# A table of minimum direct gaps for crystals of three elements

We calculated the minimum direct gaps of 8 crystals of three elements with SCAN in GPAW, and the results are listed below. All calculations start from crystal structures relaxed with PBEsol. Keep in mind that the mean atomic mass column is taken from the formula, not from the calculations.

```json
[
  {"crystal": "LiTaO3", "structure": "Cmcm", "mean atomic mass (u)": 47.18, "minimum direct gap (eV)": 4.2},
  {"crystal": "Al3InP4", "structure": "I-42m", "mean atomic mass (u)": 39.96, "minimum direct gap (eV)": 2.0},
  {"crystal": "AlPO4", "structure": "I-4", "mean atomic mass (u)": 20.33, "minimum direct gap (eV)": 6.4},
  {"crystal": "LiAlO2", "structure": "P6_3/mmc", "mean atomic mass (u)": 16.48, "minimum direct gap (eV)": 4.5},
  {"crystal": "PbTiO3", "structure": "cubic perovskite", "mean atomic mass (u)": 60.61, "minimum direct gap (eV)": 2.0},
  {"crystal": "HfTiO4", "structure": "Cmmm", "mean atomic mass (u)": 48.39, "minimum direct gap (eV)": 2.7},
  {"crystal": "MgGeO2", "structure": "Cmc2_1", "mean atomic mass (u)": 32.23, "minimum direct gap (eV)": 2.8},
  {"crystal": "AlGa2N3", "structure": "P6_3mc", "mean atomic mass (u)": 34.74, "minimum direct gap (eV)": 3.1}
]
```

On the whole, crystals with a higher mean atomic mass have a smaller minimum direct gap, though not every pair follows this. Not all crystals follow this pattern. The mean atomic mass is higher for LiTaO3 (47.18 u) than for MgGeO2 (32.23 u), whereas the minimum direct gap of LiTaO3 (4.2 eV) is larger than that of MgGeO2 (2.8 eV).